Calculated distance to the site's neighbours, substitution energy and change in volume per atom for molybdenum-doped crystals that contain sulfur

We calculated distance to the site's neighbours, substitution energy and change in volume per atom for 6 molybdenum-doped crystals that contain sulfur with PET-OMat-S+D3(BJ) in UPET, and the results are collected in the table below.

\begin{tabular}{lrrrrr}
\hline
crystal & crystal structure & defect & mean distance to neighbours (Å) & substitution energy (eV) & change in volume (\%) \\
\hline
W2TeSeS2 & P3m1 & Mo-doped, cell of 24 atoms & 2.56 & -0.420 & -0.1 \\
W4Te3S5 & P3m1 & Mo-doped, cell of 36 atoms & 2.43 & -0.197 & 0.0 \\
WSeS & P3m1 & Mo-doped, cell of 36 atoms & 2.42 & -0.186 & 0.0 \\
W4TeS7 & P3m1 & Mo-doped, cell of 36 atoms & 2.41 & -0.174 & 0.0 \\
WS2 & R3m & Mo-doped, cell of 48 atoms & 2.40 & -0.178 & 0.0 \\
ZnS & zinc blende & Mo-doped, cell of 32 atoms & 2.38 & 3.125 & 0.5 \\
\hline
\end{tabular}

- In most cases a larger distance to the site's neighbours goes along with a lower substitution energy.
- The trend breaks for Mo-doped W4TeS7 and Mo-doped WS2. With 2.41 Å against 2.40 Å, the distance to the site's neighbours of Mo-doped W4TeS7 is larger, while its substitution energy of -0.174 eV is higher than the -0.178 eV of Mo-doped WS2.
- Averaged over the 3 crystals that contain tellurium, the substitution energy is -0.264 eV. The others average 0.920 eV.
- The substitution energy is highest for Mo-doped ZnS, at 3.125 eV, and lowest for Mo-doped W2TeSeS2, at -0.420 eV.

We treat the defects as neutral and take the pure elements as the source and sink for exchanged atoms.